Data for crystals of space group Fmm2: calculated lattice parameter b, longitudinal speed of sound and lattice parameter c

The table below lists the lattice parameter b, longitudinal speed of sound and lattice parameter c of 8 crystals of space group Fmm2. All values were calculated with r2SCAN in VASP.

| crystal | b (Å) | longitudinal speed of sound (km/s) | c (Å) |
|---|---|---|---|
| In2CdSnAs2P2 | 8.515 | 4.434 | 11.921 |
| AlGaIn2As2P2 | 8.183 | 5.180 | 11.619 |
| GaAgHg2Se2S2 | 8.456 | 3.455 | 11.440 |
| Be6BiAsP2 | 7.551 | 6.080 | 10.914 |
| Si3Pb | 9.721 | 4.818 | 10.416 |
| Si2GeSn | 9.707 | 5.444 | 10.334 |
| Si3Sn | 9.639 | 6.085 | 10.179 |
| Si3Ge | 9.441 | 7.102 | 9.547 |

- The longitudinal speed of sound ranges from 3.455 km/s for GaAgHg2Se2S2 to 7.102 km/s for Si3Ge.
- Broadly, the lattice parameter c moves against the longitudinal speed of sound: a higher longitudinal speed of sound mostly goes with a smaller lattice parameter c.
- One exception is In2CdSnAs2P2. Its longitudinal speed of sound is higher than that of GaAgHg2Se2S2 (4.434 km/s against 3.455 km/s), yet its lattice parameter c is larger (11.921 Å against 11.440 Å).
- For the 4 crystals that contain silicon, the mean longitudinal speed of sound comes to 5.862 km/s. The remaining crystals give a mean of 4.787 km/s.